**Table of lattice parameter a and effective electron mass for crystals with the spinel structure**

The following table holds the lattice parameter a and effective electron mass of 7 crystals with the spinel structure. The values come from calculations in VASP with SCAN. The mean atomic mass is taken from the formula, not calculated.

| crystal | a (Å) | mean atomic mass (u) | electron mass (mₑ) |
|---|---|---|---|
| MgCr2O4 | 8.3449 | 27.5 | 1.0 |
| MgCo2S4 | 9.7450 | 38.6 | 0.8 |
| CaCo2S4 | 10.1090 | 40.9 | 0.6 |
| Al2CdS4 | 10.2750 | 42.1 | 0.4 |
| Sc2CdS4 | 10.7617 | 47.2 | 0.3 |
| In2CdS4 | 10.9007 | 67.2 | 0.1 |
| Y2CdS4 | 11.2272 | 59.8 | 0.3 |

Across the table, the effective electron mass mostly decreases as the mean atomic mass increases.